Calculated band gaps of crystals of space group I4_1md

The table lists the band gaps of 10 crystals of space group I4_1md, as calculated at the PBE level with GPAW 26.7.0. The calculations were based on structures relaxed in advance with PBEsol. Unlike the other quantities, the mean atomic mass follows from the composition alone and was not obtained from the calculations.

```
crystal,mean atomic mass (u),band gap (eV)
SiGeO4,27.5,3.04
MgZnF4,27.6,4.67
GeSnO4,42.6,1.10
ZrRuO4,42.7,0.00
HfSiO4,45.1,3.40
TaAlO4,45.3,2.68
HfTiO4,48.4,2.44
NbP,61.9,0.00
WP,107.4,0.00
TaAs,127.9,0.00
```

A tendency is observed for the mean atomic mass to be lower where the band gap is larger. Not every pair fits. For HfTiO4 the band gap is 2.44 eV and the mean atomic mass is 48.4 u. For ZrRuO4 they are 0.00 eV and 42.7 u. The mean atomic mass of HfTiO4 is higher, although its band gap is larger.

As a rule, smaller band gaps are calculated with PBE than are measured.